Using EAM calculations run in LAMMPS 22 Jul 2025, the change in volume per atom and distance to the site's neighbours were determined for 6 point defects in crystals that contain tungsten. The results are shown below.

```
crystal,crystal structure,defect,change in volume (%),mean distance to neighbours (Å)
FeW3,Fm-3m,"Cu-doped, cell of 32 atoms",-0.71,2.638
WMo3,Immm,6.67% Ta,0.59,2.741
TaWMo2,Heusler,"Ag-doped, cell of 32 atoms",0.61,2.791
TaW,Cmmm,25% Mo,-0.06,2.792
TiW7,P2/m,"Zr-doped, cell of 32 atoms",0.44,2.798
TiCu4W,F-43m,25% Ta,0.18,2.863
```

Of the crystals listed, Ag-doped TaWMo2 has the largest change in volume per atom (0.61 %), while the smallest change in volume per atom belongs to Cu-doped FeW3 (-0.71 %). No clear relation between the distance to the site's neighbours and the change in volume per atom is apparent in this table. Although the distance to the site's neighbours of Ag-doped TaWMo2 (2.791 Å) is close to that of TaW with 25% Mo (2.792 Å), the change in volume per atom is 0.61 % for the one and -0.06 % for the other.